Below are the effective electron mass and minimum direct gap of 12 crystals that contain germanium. The values come from r2SCAN calculations done in the unnamed plane-wave code, not from measurement. All structures were first relaxed with rVV10 and then used as they were. The mean atomic mass is listed for reference and follows from the formula, not from any calculation.

| crystal | mean atomic mass (u) | electron mass (mₑ) | minimum direct gap (eV) |
|---|---|---|---|
| ScGe2SbTe5 (P3m1) | 105.6 | 0.3 | 0.40 |
| Ge4PbTe4S (R3m) | 104.0 | 0.2 | 1.02 |
| GeBiSb3Te7 (P3m1) | 128.3 | 0.1 | 0.39 |
| Y2Ge2Te5 (P-3m1) | 106.8 | 0.7 | 1.03 |
| Ge2BrN (Pmn2_1) | 59.8 | 0.5 | 1.27 |
| GeBi2Sb2Te7 (P-3m1) | 135.6 | 0.1 | 0.48 |
| GeSnSb4S8 (R-3m) | 66.8 | 0.2 | 0.53 |
| ScInGeS4 (R3m) | 51.5 | 4.6 | 1.21 |
| GeBiSb3S7 (P3m1) | 72.6 | 0.2 | 0.63 |
| In2Ge2O5 (P-3m1) | 50.5 | 0.2 | 0.63 |
| GeSe (Pnma) | 75.8 | 0.3 | 1.21 |
| Sc3GeSbS7 (P3m1) | 46.1 | 1.4 | 1.33 |

As a rule, the effective electron mass tends to be larger where the minimum direct gap is larger. Against the tendency, the effective electron mass of Ge4PbTe4S is smaller than that of ScGe2SbTe5 (0.2 mₑ against 0.3 mₑ), even though Ge4PbTe4S has the larger minimum direct gap (1.02 eV against 0.40 eV). For the 3 entries that contain bismuth, the minimum direct gap averages 0.50 eV. The remaining entries average 0.96 eV.